# Calculated density of states near the Fermi level, mean nearest-neighbour distance, density and formation energy for crystals of space group Pm that contain carbon

Below you find the density of states near the Fermi level, mean nearest-neighbour distance, density and formation energy for 11 crystals of space group Pm that contain carbon. The numbers are calculated values. We used PBE in VASP. One known trend: PBE gives slightly larger volumes than measured. The densities it gives are then slightly too low.

| crystal | DOS within 0.2 eV of the Fermi level (states/eV per atom) | mean nearest-neighbour distance (Å) | density (g/cm³) | formation energy (eV/atom) |
|---|---|---|---|---|
| NbW2CN2 | 0.36 | 2.05 | 12.261 | -0.398 |
| Ta4Ge3C | 0.50 | 2.37 | 12.048 | 0.178 |
| TiTa2NbV2C4 | 0.27 | 2.13 | 9.130 | -0.604 |
| GeSn2Pb4C | 0.39 | 2.67 | 8.467 | 0.402 |
| Nb4CN3 | 0.45 | 2.06 | 7.352 | -0.777 |
| Ge2Sn5C | 0.24 | 2.41 | 5.588 | 0.390 |
| Si3Sn4C | 0.30 | 2.31 | 5.269 | 0.272 |
| Ti4B3C | 0.47 | 2.05 | 4.769 | -0.789 |
| Si5Ge2C | 0.12 | 2.19 | 3.357 | 0.277 |
| Si5C3 | 0.14 | 1.84 | 2.853 | 0.251 |
| Si7C | 0.07 | 2.14 | 2.470 | 0.148 |

- Crystals with a higher formation energy tend to have a larger mean nearest-neighbour distance as well.
- Compare Si5C3 with TiTa2NbV2C4. The formation energy is 0.251 eV/atom for Si5C3 and -0.604 eV/atom for TiTa2NbV2C4. By the tendency, you would expect the opposite of what we find: the mean nearest-neighbour distance of Si5C3 is smaller, 1.84 Å against 2.13 Å.
- Of all crystals here, GeSn2Pb4C has the largest mean nearest-neighbour distance: 2.67 Å. Si5C3 has the smallest mean nearest-neighbour distance: 1.84 Å.